### Calculated distance to the site's neighbours, substitution energy and density of states near the Fermi level of point defects in crystals that contain tantalum

Using HSE06 as implemented in the unnamed plane-wave code, the distance to the site's neighbours, substitution energy and density of states near the Fermi level of 10 point defects in crystals that contain tantalum were calculated. The results are shown below.

| crystal | crystal structure | defect | mean distance to neighbours (Å) | substitution energy (eV) | DOS within 0.4 eV of the Fermi level (states/eV per atom) |
|---|---|---|---|---|---|
| TaV2 | cubic Laves | Sc-doped, cell of 24 atoms | 3.0710 | 1.944 | 1.03 |
| Ta5Te2 | – | Nb-doped, sheet, cell of 28 atoms | 3.0746 | -0.033 | 0.48 |
| Ta2Si | I4/mcm | Pb-doped, cell of 24 atoms | 3.0695 | 4.018 | 0.42 |
| Ta2Ni3 | P4/nmm | Hf-doped, cell of 40 atoms | 2.6355 | -0.410 | 0.32 |
| Ta2GaC | P6_3/mmc | W-doped, cell of 32 atoms | 2.1392 | 1.396 | 0.29 |
| TaGe2 | P6_222 | In-doped, cell of 27 atoms | 2.8484 | 0.861 | 0.26 |
| TaMoN | P4/nmm | V-doped, cell of 24 atoms | 2.1843 | 0.552 | 0.23 |
| TaC | rock salt | Cd-doped, cell of 54 atoms | 2.3276 | 5.398 | 0.23 |
| Sr6TaO8 | Fm-3m | Ca-doped, cell of 30 atoms | 2.4733 | -0.149 | 0.19 |
| Y4TaN5 | I4 | O-doped, cell of 40 atoms | 2.4295 | -2.129 | 0.19 |

A similar distance to the site's neighbours does not mean a similar density of states near the Fermi level here: Sc-doped TaV2 and Nb-doped Ta5Te2 have distances to the site's neighbours of 3.0710 Å and 3.0746 Å, but densities of states near the Fermi level of 1.03 states/eV per atom and 0.48 states/eV per atom. In general, the density of states near the Fermi level tends to be higher where the distance to the site's neighbours is larger, though not in every case. For Ca-doped Sr6TaO8 (distance to the site's neighbours 2.4733 Å, density of states near the Fermi level 0.19 states/eV per atom) and W-doped Ta2GaC (distance to the site's neighbours 2.1392 Å, density of states near the Fermi level 0.29 states/eV per atom), the tendency fails: the larger distance to the site's neighbours belongs to Ca-doped Sr6TaO8, yet its density of states near the Fermi level is lower.

Each defect is taken as neutral, and its energy is computed for atoms exchanged with the pure elements.